## Minimum direct gaps of crystals of space group P-3m1 that contain oxygen

Using SIESTA and PBE+U, the minimum direct gaps were calculated for 7 crystals of space group P-3m1 that contain oxygen, as listed in the table below. The crystal structures were relaxed with PBEsol before these calculations. Unlike the other columns, the mean atomic mass is not computed but simply read off from the formula.

| crystal | mean atomic mass (u) | minimum direct gap (eV) |
|---|---|---|
| Sc3GaCu4O8 | 36.7 | 1.927 |
| Al3GaCu4O8 | 33.3 | 2.851 |
| Mg2SnO4 | 33.0 | 2.162 |
| Mg2SiO4 | 20.1 | 4.760 |
| Mg2GeO4 | 26.5 | 3.490 |
| GaIn3Cu4O8 | 49.8 | 1.337 |
| Mg2TiO4 | 22.9 | 4.476 |

Mg2SiO4 has the largest minimum direct gap in the table, at 4.760 eV, and GaIn3Cu4O8 the smallest, at 1.337 eV. Crystals with a larger minimum direct gap mostly have a lower mean atomic mass. Al3GaCu4O8 and Mg2SnO4 go against this: Al3GaCu4O8 has a minimum direct gap of 2.851 eV and Mg2SnO4 one of 2.162 eV, but the mean atomic mass is 33.3 u for Al3GaCu4O8 and 33.0 u for Mg2SnO4, so that of Al3GaCu4O8 is higher. In the series Mg2SiO4 4.760 eV, Mg2GeO4 3.490 eV, Mg2SnO4 2.162 eV, only one element changes, moving down its group, and the minimum direct gap goes down at every step. Averaged over the 3 crystals that contain gallium, the minimum direct gap is 2.038 eV. For the rest it is 3.722 eV.